The table summarizes PBE+U results from VASP 6.6.1 for the band gaps of 20 crystals that contain tin. All calculations start from structures that had already been relaxed with PBEsol. Unlike the other columns, the mean atomic mass comes from the formula alone rather than from the calculations.

| crystal | band gap (eV) | mean atomic mass (u) |
|---|---|---|
| HoOs2Sn2 (I4/mmm) | 0.000 | 157 |
| MgCu2SnTe4 (I-4) | 0.158 | 98 |
| HfSnS4 (P2_1/m) | 0.218 | 71 |
| TiSnPb2O6 (Fm-3m) | 2.646 | 68 |
| Ti2SnPb3O9 (Cmmm) | 2.733 | 65 |
| BaNaSnBiO6 (F-43m) | 0.000 | 58 |
| Sn3PbO8 (Cmmm) | 0.230 | 58 |
| Cu6MoSnS8 (Pm) | 0.277 | 53 |
| Ti2SnPbO6 (P4/mmm) | 1.785 | 52 |
| Ba3Ti2SnO9 (Cmmm) | 2.794 | 51 |
| SnO2 (P4_2/nmc) | 0.980 | 50 |
| ZnSnO3 (C2/m) | 1.042 | 46 |
| KYSn2O6 (I-42m) | 1.845 | 46 |
| Sr3Ti2SnO9 (Cmmm) | 2.986 | 41 |
| SrTi2SnO6 (P4/mmm) | 2.035 | 40 |
| CdSnH2O4 (Pm) | 1.177 | 37 |
| Ti2GeSnO8 (Pmmm) | 1.740 | 35 |
| Ca3Ti2SnO9 (Cmmm) | 3.065 | 32 |
| Si3SnO8 (Cmmm) | 3.419 | 28 |
| Na8Ti3SnO12 (C2) | 3.320 | 27 |

For the series Ca3Ti2SnO9 3.065 eV, Sr3Ti2SnO9 2.986 eV, Ba3Ti2SnO9 2.794 eV, where only one element changes down a group, the band gap goes down at every step. Broadly, crystals with a higher mean atomic mass tend to have a smaller band gap.

TiSnPb2O6 does not fit this tendency: its mean atomic mass is higher than that of SnO2 (68 u against 50 u), yet its band gap is larger (2.646 eV against 0.980 eV). Ba3Ti2SnO9 and SnO2 have nearly the same mean atomic mass (51 u and 50 u), yet their band gap values differ clearly, at 2.794 eV and 0.980 eV. On average, the band gap comes to 1.987 eV for the 16 crystals that contain oxygen and to 0.163 eV for the others.